# Comparison of crystals that contain platinum by mean nearest-neighbour distance and formation energy

For 8 crystals that contain platinum, the table gives the mean nearest-neighbour distance and formation energy. These are calculated values, obtained with PBEsol in GPAW. The mean atomic mass in the table is taken from the formula, not from the calculations.

```
crystal    structure  mean nearest-neighbour distance (Å)  formation energy (eV/atom)  mean atomic mass (u)
In4Pt          Im-3m                                2.710                     −0.1050                   131
AlPtW6         P-4m2                                2.549                     −0.0323                   166
NiCu9Pt2      P4/mmm                                2.535                     −0.0718                    85
MnCo5NiPt       Immm                                2.507                      0.0344                    75
Zn3Pt3Ge2        R3m                                2.491                     −0.2216                   116
Co2PtSi3      P4/mmm                                2.444                     −0.4008                    66
Pd3PtSi4      Cmc2_1                                2.432                     −0.6461                    78
Ba2CdPtC6      Fm-3m                                2.262                      2.0316                    65
```

The mean atomic mass mostly follows the mean nearest-neighbour distance. Crystals whose mean nearest-neighbour distance is larger generally show a higher mean atomic mass. There are exceptions, In4Pt among them. Its mean nearest-neighbour distance (2.710 Å) is larger than that of AlPtW6 (2.549 Å), while its mean atomic mass (131 u) is lower than that of AlPtW6 (166 u). The mean nearest-neighbour distance barely separates MnCo5NiPt from Zn3Pt3Ge2, 2.507 Å against 2.491 Å, while the mean atomic mass does: 75 u for MnCo5NiPt and 116 u for Zn3Pt3Ge2.